### Maximum shift of a host atom, density of states near the Fermi level and outward shift of the neighbours of gold vacancies in crystals that contain gold

Listed below are the maximum shift of a host atom, density of states near the Fermi level and outward shift of the neighbours of 9 gold vacancies in crystals that contain gold. The values were calculated with the unnamed plane-wave code at the PBEsol level.

```
crystal     crystal structure                                                                  defect  max. shift of a host atom (Å)  DOS within 0.4 eV of the Fermi level (states/eV per atom)  mean outward shift of neighbours (Å)
Y3Au4                     R-3                              Au vacancy (site 3 of 3), cell of 27 atoms                          0.233                                                      0.659                                -0.027
Li2AuP               P6_3/mmc  Au vacancy, +1.2% biaxial strain in the (0001) plane, cell of 71 atoms                          0.243                                                      0.087                                -0.015
AgAu2Pt3                 Amm2                              Au vacancy (site 1 of 2), cell of 35 atoms                          0.092                                                      0.574                                -0.054
In4Au                  I4/mmm                                            Au vacancy, cell of 24 atoms                          0.215                                                      0.409                                -0.034
CaAl8Au4Si               P4mm                              Au vacancy (site 3 of 4), cell of 27 atoms                          0.142                                                      0.303                                -0.132
CoAuSi2                Pmn2_1                                            Au vacancy, cell of 31 atoms                          0.508                                                      0.369                                -0.181
Zr2Al3Au                 R-3m                                            Au vacancy, cell of 47 atoms                          0.117                                                      0.776                                -0.098
SrGa2Au2               P4/nmm                              Au vacancy (4-fold site), cell of 29 atoms                          0.163                                                      0.458                                -0.100
MnAlFeAu                F-43m                                            Au vacancy, cell of 31 atoms                          0.419                                                      0.713                                -0.257
```

For the crystals considered here, maximum shift of a host atom and outward shift of the neighbours vary largely independently of each other. The largest outward shift of the neighbours is found for the Au vacancy in Li2AuP (-0.015 Å), the smallest for the Au vacancy in MnAlFeAu (-0.257 Å).